# Results for films that contain cadmium: surface energy and mean nearest-neighbour distance

So far I have finished 16 films that contain cadmium. The table shows their surface energy and mean nearest-neighbour distance, all calculated with Stillinger-Weber in LAMMPS.

<table>
<tr><th>crystal</th><th>crystal structure</th><th>film</th><th>surface energy (J/m²)</th><th>mean nearest-neighbour distance (Å)</th></tr>
<tr><td>Zn2CdSe3(010)</td><td>Imm2</td><td>12.5 Å</td><td>0.91</td><td>2.4828</td></tr>
<tr><td>ZnCd2SeS2(010)</td><td>Imm2</td><td>6.1 Å</td><td>0.93</td><td>2.4373</td></tr>
<tr><td>Cd2HgSeS2(010)</td><td>Cm</td><td>8.3 Å</td><td>0.78</td><td>2.5449</td></tr>
<tr><td>Cd5Se2S3(11-20)</td><td>R3m</td><td>8.5 Å</td><td>0.85</td><td>2.5438</td></tr>
<tr><td>ZnCdSeS(11-20)</td><td>R3m</td><td>8.1 Å</td><td>0.93</td><td>2.4253</td></tr>
<tr><td>Cd6TeS5(100)</td><td>C2</td><td>18.9 Å</td><td>0.87</td><td>2.5490</td></tr>
<tr><td>CdTe(110)</td><td>zinc blende</td><td>9.3 Å</td><td>0.55</td><td>2.8172</td></tr>
<tr><td>CdHgSeS(11-20)</td><td>R3m</td><td>8.6 Å</td><td>0.70</td><td>2.5587</td></tr>
<tr><td>Zn4CdSe5(11-20)</td><td>R3m</td><td>8.2 Å</td><td>0.89</td><td>2.4673</td></tr>
<tr><td>ZnCd4Se3S2(100)</td><td>Imm2</td><td>8.3 Å</td><td>0.85</td><td>2.4954</td></tr>
<tr><td>CdHgS2(100)</td><td>Pmn2_1</td><td>8.3 Å</td><td>0.79</td><td>2.5292</td></tr>
<tr><td>ZnCdTeSe(11-20)</td><td>R3m</td><td>15.3 Å</td><td>0.75</td><td>2.5468</td></tr>
<tr><td>ZnCdHgSe3(11-20)</td><td>P3m1</td><td>10.5 Å</td><td>0.71</td><td>2.5364</td></tr>
<tr><td>Cd5HgS6(010)</td><td>Cm</td><td>6.3 Å</td><td>0.92</td><td>2.5273</td></tr>
<tr><td>Cd5SeS4(11-20)</td><td>R3m</td><td>8.5 Å</td><td>0.88</td><td>2.5343</td></tr>
<tr><td>Zn3Cd2S5(11-20)</td><td>R3m</td><td>7.8 Å</td><td>1.04</td><td>2.3734</td></tr>
</table>

As far as I can see, the mean nearest-neighbour distance tends to run against the surface energy: where the surface energy is higher, the mean nearest-neighbour distance is usually smaller. The trend fails for Cd6TeS5(100) and ZnCdHgSe3(11-20). Cd6TeS5(100) leads in surface energy, 0.87 J/m² to 0.71 J/m², and yet its mean nearest-neighbour distance of 2.5490 Å is larger than the 2.5364 Å of ZnCdHgSe3(11-20). I find the largest mean nearest-neighbour distance for CdTe(110), at 2.8172 Å, and the smallest mean nearest-neighbour distance for Zn3Cd2S5(11-20), at 2.3734 Å.